Below are 9 crystals of space group Pm. For each one, the table gives effective hole mass and band gap. The values come from PBEsol calculations in SIESTA 5.4.2. These calculations start from structures relaxed with PBE.

```
crystal       hole mass (mₑ)  band gap (eV)
ZnCd7TeSe3S4           0.216            0.5
ZnBeCd2Se4             0.266            0.9
Y3Al3Sb2N8             1.082            0.5
ZnSn5Se5S              0.626            0.8
Zn8TeSe3S4             0.305            0.8
Zn7HgSe4S4             0.331            1.1
Mg5ZnSe5S              0.480            2.2
Al3In2B3N8             0.734            0.9
Zn7CdTeSe3S4           0.287            0.7
```

In this table, band gap and effective hole mass show no clear relation.